# Calculated minimum direct gaps of crystals that contain oxygen

The table lists the minimum direct gaps of 10 crystals that contain oxygen, calculated with r2SCAN in GPAW 26.7.0. The mean atomic mass column is derived from the formula, not from the calculations.

```
crystal     structure  mean atomic mass (u)  minimum direct gap (eV)
CdSO4            Cmcm                    35                    4.401
MgO          wurtzite                    20                    4.220
BiOF             Fddd                    81                    3.636
Hf2SnPb3O9       Amm2                    83                    3.342
Ta2SbAsO8          P1                    57                    2.973
Hf2GeSnO8        Immm                    56                    2.661
ZrTi2Pb3O9       Cmmm                    64                    2.479
WMoO6            Cmm2                    47                    1.444
TiRuO3             Cc                    39                    1.024
ZnSnO2          I-42d                    54                    0.308
```

CdSO4 has the largest minimum direct gap in the table, at 4.401 eV, while ZnSnO2 has the smallest, at 0.308 eV. No clear trend links the mean atomic mass to the minimum direct gap among these crystals.